## The mean nearest-neighbour distance and density of crystals that contain yttrium

The following table gives the mean nearest-neighbour distance and density of 10 crystals that contain yttrium. Every value in it was calculated with PBEsol in the unnamed plane-wave code.

\begin{tabular}{lrrr}
\hline
crystal & structure & mean nearest-neighbour distance (Å) & density (g/cm³) \\
\hline
CsYGa4H4 & P2/m & 1.88 & 5.3 \\
YScO3 & R3c & 2.09 & 4.8 \\
YAuS2 & R-3m & 2.38 & 5.6 \\
YRu2Ge2 & I4/mmm & 2.57 & 8.4 \\
YAg2P2 & I4/mmm & 2.59 & 6.8 \\
YPt2SnP & P4/nmm & 2.63 & 10.9 \\
NaYAg5Ir5 & Cmm2 & 2.64 & 12.2 \\
YMnAl & P4/nmm & 2.67 & 4.8 \\
Th3YP8 & Pm & 2.73 & 7.0 \\
Y3Mg2In & P-3m1 & 3.18 & 4.6 \\
\hline
\end{tabular}

I find the highest density for NaYAg5Ir5, at 12.2 g/cm³, and the lowest for Y3Mg2In, at 4.6 g/cm³. In this set, the mean nearest-neighbour distance and the density appear to vary independently of each other.